### A look at the minimum optical phonon frequency and lattice parameter a of crystals of space group R3

The table below lists the minimum optical phonon frequency and lattice parameter a of 6 crystals of space group R3. I calculated all values with PBEsol in SIESTA.

\begin{tabular}{lrr}
\hline
crystal & min. optical phonon at Γ (cm⁻¹) & a (Å) \\
\hline
Sc2AlGaO6 & 194.77 & 5.136 \\
Li2TaSbO6 & 178.05 & 5.172 \\
Li2TaNbO6 & 145.26 & 5.206 \\
Sc3BiO6 & 126.22 & 5.510 \\
ZnPdPb2O6 & 84.85 & 5.571 \\
Al4Ni3Pt & 135.10 & 6.593 \\
\hline
\end{tabular}

I see a general tendency for the lattice parameter a to be smaller when the minimum optical phonon frequency is higher. It is a tendency, not a law. Al4Ni3Pt and Sc3BiO6 break the pattern. With 135.10 cm⁻¹, Al4Ni3Pt has the higher minimum optical phonon frequency (against 126.22 cm⁻¹ for Sc3BiO6), while its lattice parameter a of 6.593 Å is larger than the 5.510 Å of Sc3BiO6.